# Calculated density, formation energy, band gap and mean nearest-neighbour distance for crystals that contain boron

For 16 crystals that contain boron, density, formation energy, band gap and mean nearest-neighbour distance as calculated with rev-vdW-DF2 using VASP 6.6.1.

| crystal | structure | density (g/cm³) | formation energy (eV/atom) | band gap (eV) | mean nearest-neighbour distance (Å) |
|---|---|---|---|---|---|
| GaInBN3 | Cmcm | 5.655 | -0.09 | 0.71 | 1.707 |
| In4B2P3N3 | P3m1 | 5.331 | 0.17 | 0.00 | 2.083 |
| AlGa2BN4 | P3m1 | 5.232 | -0.56 | 2.50 | 1.780 |
| Al2B4Sb3N3 | P3m1 | 5.068 | 0.41 | 0.00 | 2.023 |
| Y2GaBN4 | Pmm2 | 4.988 | -0.72 | 0.37 | 1.833 |
| GaInBN3 | P6_3/m | 4.690 | -0.27 | 1.44 | 1.628 |
| FeBN2 | P-3m1 | 4.042 | -0.47 | 0.00 | 1.619 |
| AlB3As4 | Pmm2 | 3.769 | 0.42 | 0.69 | 2.004 |
| ScBN2 | R3m | 3.485 | -0.81 | 2.48 | 1.705 |
| ScAl3B2N6 | P3m1 | 3.327 | -1.13 | 2.54 | 1.748 |
| InB7N8 | Cmm2 | 3.213 | -0.82 | 2.43 | 1.495 |
| AlGa2B3P6 | P3m1 | 3.128 | 0.08 | 0.00 | 2.197 |
| GaB3P2N2 | Pmm2 | 2.866 | -0.08 | 0.42 | 1.619 |
| Al3B5N8 | Imm2 | 2.524 | -0.91 | 2.36 | 1.523 |
| ScB7P8 | Pmm2 | 2.469 | 0.11 | 0.00 | 1.920 |
| AlB3PN3 | P-6m2 | 2.102 | 1.37 | 0.39 | 1.787 |

The 5 crystals that contain phosphorus have a mean band gap of 0.16 eV, the others 1.41 eV. On the whole, the larger the band gap, the lower the formation energy. AlB3As4 and FeBN2 go against this. AlB3As4 has the larger band gap (0.69 eV against 0.00 eV) but a higher formation energy (0.42 eV/atom against -0.47 eV/atom).